## Density of states near the Fermi level and work function for films with (001) faces

Listed below are 8 films with (001) faces. For each, the density of states near the Fermi level and work function were calculated with PBE, using CP2K. These calculations start from structures relaxed with LDA.

```
crystal       crystal structure                    film  DOS within 0.2 eV of the Fermi level (states/eV per atom)  work function (eV)
Ag3Au(001)                 C2/m                   9.8 Å                                                      0.269               4.673
Ni2SiGe(001)               P2_1                   9.1 Å                                                      0.304               4.626
NbC(001)              rock salt                  13.3 Å                                                      0.323               3.767
ZrHf2C3(001)               Immm                   9.8 Å                                                      0.341               3.427
TiN(001)              rock salt                  14.6 Å                                                      0.446               2.739
CuS2(001)                  Pa-3                   8.6 Å                                                      0.539               5.011
TiSi2(001)                    –  8 Å, Ti at the surface                                                      0.741               3.786
Zr2Au(001)               I4/mmm                  22.8 Å                                                      0.847               4.075
```

The work function ranges from 2.739 eV for TiN(001) to 5.011 eV for CuS2(001). No clear link between the density of states near the Fermi level and the work function appears in these data.